What follows is a table of work function and density of states near the Fermi level for 16 films that contain titanium, all of it calculated with LDA in CP2K. I used crystal structures that had already been relaxed with PBE.

| crystal | crystal structure | film | work function (eV) | DOS within 0.2 eV of the Fermi level (states/eV per atom) |
|---|---|---|---|---|
| Ti2O(10-10) | CdI2 type | 5.2 Å | 3.379 | 1.66 |
| TiAl(110) | P4/mmm | 6.0 Å | 4.115 | 1.31 |
| ZrTiGe2(11-20) | P-6m2 | 4.0 Å | 4.289 | 1.08 |
| TiZn2Cu(110) | – | 8 Å, Ti at the surface | 4.758 | 1.07 |
| TiAl4(001) | Immm | 7.0 Å | 4.660 | 1.05 |
| TiV4Si3(101) | I4/mcm | 4.2 Å | 4.546 | 0.98 |
| Ti3Se4(0001) | P6_3/m | 7.1 Å | 4.785 | 0.91 |
| TiAl3(100) | I4/mmm | 5.8 Å | 4.421 | 0.89 |
| TiSi2(001) | Fddd | 8.6 Å | 3.923 | 0.77 |
| TiH2(111) | fluorite | 23.0 Å | 4.626 | 0.67 |
| ZrTiSi4(110) | F222 | 8.6 Å | 4.195 | 0.65 |
| Ti4CN(100) | C2/m | 4.5 Å | 4.103 | 0.62 |
| Ti2PN(11-20) | R-3m | 4.8 Å | 4.475 | 0.53 |
| TiO(10-10) | P-62m | 16.0 Å | 3.611 | 0.48 |
| Ti4O5(100) | I4/m | 6.6 Å | 2.658 | 0.39 |
| TiC(001) | rock salt | 6.5 Å | 4.869 | 0.19 |

Ti2O(10-10) has the highest density of states near the Fermi level here (1.66 states/eV per atom), while TiC(001) sits at the other end with 0.19 states/eV per atom. Knowing the work function of a crystal in this table does not help much in guessing its density of states near the Fermi level. The work function barely separates Ti3Se4(0001) (4.785 eV) from TiC(001) (4.869 eV). The density of states near the Fermi level does, at 0.91 states/eV per atom against 0.19 states/eV per atom.